# Calculated work function and surface energy for films that contain copper

Below you'll find work function and surface energy of 12 films that contain copper, as calculated with PBEsol in SIESTA 5.4.2.

```
crystal,crystal structure,film,work function (eV),surface energy (J/m²)
Ni2Cu3(100),C2/m,7.2 Å,4.570,2.9
NiCu(10-10),R-3m,5.7 Å,4.658,2.8
Ta2AlCu(110),Pmmm,6.9 Å,4.350,2.5
Co2Cu(001),P2/m,18.2 Å,4.896,2.4
CoCu(001),P2/m,22.3 Å,5.021,2.3
CuAgRu(100),I4mm,5.2 Å,4.434,1.9
Al2NiCu(110),P4/mmm,6.1 Å,4.641,1.7
LaInCu2(110),Heusler,7.2 Å,2.953,1.3
MgCu(110),P4mm,6.6 Å,3.533,1.3
MgCuSn(110),half-Heusler,6.5 Å,3.942,1.1
Al3Cu(111),Cu3Au type,11.2 Å,3.870,1.0
Ba2CuO3(001),Immm,19.5 Å,1.315,0.5
```

In general, a higher surface energy comes with a larger work function in this table. Not every crystal follows the trend. For Ni2Cu3(100) the surface energy is 2.9 J/m², higher than the 2.3 J/m² of CoCu(001), and still its work function (4.570 eV) is smaller than that of CoCu(001) (5.021 eV).

There is also a mismatch between Ta2AlCu(110) and Al2NiCu(110). With 2.5 J/m², Ta2AlCu(110) has a higher surface energy than Al2NiCu(110) at 1.7 J/m², and still the work function of Ta2AlCu(110), 4.350 eV, is smaller than the 4.641 eV found for Al2NiCu(110). The largest work function in the table belongs to CoCu(001) at 5.021 eV, and the smallest to Ba2CuO3(001) at 1.315 eV.